This table contains 9 crystals of the CsCl type. Their Fermi velocity and volume per atom were not taken from experiment but calculated with revTPSS in VASP 6.6.1.

```
crystal  mean Fermi velocity (×10⁵ m/s)  volume per atom (Å³)
FeNi                              2.745                 11.11
FePt                              3.368                 13.75
ZnNi                              4.540                 11.17
BeCo                              3.676                  8.46
LaCd                              3.274                 29.09
FePd                              3.032                 13.62
CoPt                              2.970                 13.20
PtIr                              3.682                 14.84
BeNi                              4.495                  8.61
```

When the crystals are ordered by Fermi velocity, the values of the volume per atom show no clear trend. The 3 crystals that contain iron have a mean Fermi velocity of 3.048 ×10⁵ m/s, the remaining ones a mean of 3.773 ×10⁵ m/s.